The Young's modulus and volume per atom of crystals that contain aluminium

None of the numbers below were measured. The Young's modulus and volume per atom of these 8 crystals that contain aluminium were calculated with PET-OMat-S in UPET 0.3.1.

| crystal | structure | Young's modulus (GPa) | volume per atom (Å³) |
|---|---|---|---|
| MnAl4FeMo6 | I4mm | 202 | 14.7 |
| NbAl2Mo3N6 | P3m1 | 419 | 9.7 |
| Al3AsP2 | Cc | 111 | 21.7 |
| Al2Ru | Cmcm | 219 | 14.0 |
| Al2InAs2N | Imm2 | 98 | 20.2 |
| AlIn3Bi2Sb2 | Cm | 44 | 36.6 |
| La2AlPt3 | R-3m | 89 | 20.3 |
| Al3InAg4Te8 | C2 | 41 | 32.3 |

A larger volume per atom mostly comes with a lower Young's modulus. The trend does not hold for Al3AsP2 and Al2InAs2N. With 21.7 Å³ against 20.2 Å³, Al3AsP2 is the one whose volume per atom is larger, but its Young's modulus is higher (111 GPa against 98 GPa). Keep in mind that some of these crystals exist only on paper, and calculations like these cannot show whether all of them can be made.